Point defects in crystals that contain nitrogen and their distance to the site's neighbours and change in volume per atom

For 6 point defects in crystals that contain nitrogen we compute the distance to the site's neighbours and change in volume per atom with PBE, using VASP, and collect the results in the table below.

```
crystal   crystal structure                      defect  mean distance to neighbours (Å)  change in volume (%)
HfTi3CN3             P4/mmm   S-doped, cell of 32 atoms                             2.41                   3.3
Hf2TiCN2               P3m1                      25% Zr                             2.31                   0.7
Sn3N4                 Fd-3m                     12.5% O                             2.26                   3.1
InN                wurtzite                       25% O                             2.25                   2.7
ZrTi2N3               P-3m1  Mo-doped, cell of 24 atoms                             2.20                   0.3
ScN               rock salt                     3.7% Ti                             2.17                  -0.9
```

The table shows a general tendency for the distance to the site's neighbours to rise as the change in volume per atom rises. Compare Sn3N4 with 12.5% O with Hf2TiCN2 with 25% Zr. The change in volume per atom of Sn3N4 with 12.5% O is larger (3.1 % against 0.7 %), while its distance to the site's neighbours is smaller (2.26 Å against 2.31 Å). For the change in volume per atom, S-doped HfTi3CN3 marks the upper end of the table at 3.3 %, and ScN with 3.7% Ti marks the lower end at -0.9 %.